# A table of band gap and density for crystals that contain calcium

Below are the band gap and density of 11 crystals that contain calcium. All values were calculated with rSCAN in GPAW 26.7.0.

```
crystal            structure  band gap (eV)  density (g/cm³)
CaF2                fluorite            8.0             3.27
RbCaF3      cubic perovskite            7.4             3.47
CaHfO3      cubic perovskite            4.2             6.51
Ca2ScTaO6              Fm-3m            3.7             5.22
BaCaScTaO6             F-43m            3.6             6.18
CaS                rock salt            2.8             2.59
CaTiO3      cubic perovskite            2.3             3.95
CaCu2S2               I4/mmm            1.3             4.60
Ca3SbAs                Pm-3m            0.9             3.20
CaMg3                  Fm-3m            0.0             1.80
CaZn5                 P6/mmm            0.0             6.00
```

In this table, the density and the band gap show no clear relation.